**Calculated elastic constant C12, elastic constant C13 and formation energy for crystals that contain carbon**

We ran LDA calculations in SIESTA for 13 crystals that contain carbon. The table shows the resulting elastic constant C12, elastic constant C13 and formation energy.

```json
[
  {"crystal": "ZrMoCN", "structure": "R3m", "C12 (GPa)": 195.20, "C13 (GPa)": 203.96, "formation energy (eV/atom)": -1.085},
  {"crystal": "HfTiC2", "structure": "P4/mmm", "C12 (GPa)": 170.23, "C13 (GPa)": 112.88, "formation energy (eV/atom)": -0.974},
  {"crystal": "SiSnC2", "structure": "R3m", "C12 (GPa)": 87.87, "C13 (GPa)": 64.33, "formation energy (eV/atom)": 0.431},
  {"crystal": "MoSiC2", "structure": "P-4m2", "C12 (GPa)": 117.42, "C13 (GPa)": 186.02, "formation energy (eV/atom)": 0.414},
  {"crystal": "Ge3C", "structure": "P-4m2", "C12 (GPa)": 51.96, "C13 (GPa)": 63.26, "formation energy (eV/atom)": 0.564},
  {"crystal": "Zr3CN", "structure": "R3c", "C12 (GPa)": 157.57, "C13 (GPa)": 126.89, "formation energy (eV/atom)": -1.343},
  {"crystal": "CaP2C", "structure": "R-3m", "C12 (GPa)": 31.75, "C13 (GPa)": 33.87, "formation energy (eV/atom)": 0.071},
  {"crystal": "Ge2Pb3C", "structure": "I-4m2", "C12 (GPa)": 45.74, "C13 (GPa)": 44.85, "formation energy (eV/atom)": 0.806},
  {"crystal": "ZrSiC2", "structure": "P-6m2", "C12 (GPa)": 262.67, "C13 (GPa)": 57.89, "formation energy (eV/atom)": 0.451},
  {"crystal": "Ga2CS", "structure": "P3m1", "C12 (GPa)": 66.61, "C13 (GPa)": 33.06, "formation energy (eV/atom)": -0.106},
  {"crystal": "Ge2Sn3C", "structure": "I-4m2", "C12 (GPa)": 40.98, "C13 (GPa)": 50.62, "formation energy (eV/atom)": 0.487},
  {"crystal": "MgSnSeC", "structure": "R3m", "C12 (GPa)": 46.73, "C13 (GPa)": 24.54, "formation energy (eV/atom)": 0.432},
  {"crystal": "SiPbC2", "structure": "R3m", "C12 (GPa)": 78.12, "C13 (GPa)": 59.86, "formation energy (eV/atom)": 0.863}
]
```

A higher elastic constant C12 mostly goes with a higher elastic constant C13 here. Compare ZrSiC2 (elastic constant C12 262.67 GPa, elastic constant C13 57.89 GPa) with MoSiC2 (elastic constant C12 117.42 GPa, elastic constant C13 186.02 GPa). Here the crystal with the higher elastic constant C12 has the lower elastic constant C13. Another exception is Ga2CS compared with Ge2Sn3C. The higher elastic constant C12 belongs to Ga2CS, with 66.61 GPa versus 40.98 GPa for Ge2Sn3C. The elastic constant C13 of Ga2CS is still lower, at 33.06 GPa versus 50.62 GPa for Ge2Sn3C. Averaged over the 3 crystals that contain zirconium, the elastic constant C13 is 129.58 GPa. For the rest it is 67.33 GPa. Of all entries, ZrMoCN has the highest elastic constant C13, 203.96 GPa. MgSnSeC has the lowest one, 24.54 GPa.